# The basal-plane Drude plasma energy, product of resistivity and mean free path, elastic constant C33 and Young's modulus of crystals that contain molybdenum

With PBEsol in the unnamed plane-wave code, the basal-plane Drude plasma energy, product of resistivity and mean free path, elastic constant C33 and Young's modulus were calculated for 15 crystals that contain molybdenum, and the table collects the results.

| crystal | structure | basal-plane Drude plasma energy (eV) | resistivity × mean free path (×10⁻¹⁶ Ω m²) | C33 (GPa) | Young's modulus (GPa) |
|---|---|---|---|---|---|
| TaNbMoC3 | I4mm | 7.1 | 8.55 | 738.11 | 517.6 |
| MoSiGe | I4mm | 2.1 | 55.31 | 433.03 | 393.5 |
| Rh5Mo | P-62m | 4.7 | 7.41 | 559.08 | 359.4 |
| Mo2SiP | P-6m2 | 4.4 | 13.09 | 443.81 | 329.2 |
| HfMoCO | P3m1 | 3.0 | 22.80 | 558.51 | 329.2 |
| AlRhRuMo | P4mm | 6.2 | 7.86 | 324.11 | 327.3 |
| AlRu3Mo2 | P4/mmm | 7.3 | 6.32 | 332.29 | 302.8 |
| TaMo2 | CdI2 type | 7.5 | 7.43 | 357.80 | 282.7 |
| NbMo2 | P4/mmm | 7.9 | 7.22 | 430.94 | 264.4 |
| NbVMo2 | P4/mmm | 8.0 | 6.15 | 400.62 | 225.6 |
| TiMoC | I4_1md | 3.3 | 13.62 | 290.21 | 220.5 |
| RuMoSiC | P3m1 | 4.3 | 10.21 | 361.77 | 210.5 |
| TaMoCN | R3m | 6.7 | 9.68 | 404.20 | 183.5 |
| AlCu2Mo3 | P4/mmm | 5.9 | 10.24 | 272.25 | 160.5 |
| NbMoSi | P3m1 | 6.1 | 8.24 | 258.85 | 125.4 |

The Young's modulus ranges from 125.4 GPa for NbMoSi to 517.6 GPa for TaNbMoC3. On the whole, the elastic constant C33 rises with the Young's modulus, though not in every case. The tendency does not hold for AlRhRuMo and TaMoCN: the Young's modulus of AlRhRuMo is higher (327.3 GPa against 183.5 GPa), but its elastic constant C33, 324.11 GPa, is lower than that of TaMoCN, 404.20 GPa. Nearly equal in Young's modulus (329.2 GPa and 327.3 GPa), HfMoCO and AlRhRuMo differ clearly in elastic constant C33 (558.51 GPa and 324.11 GPa).

These calculations say nothing about whether all the crystals can be made. Some of them exist only on paper.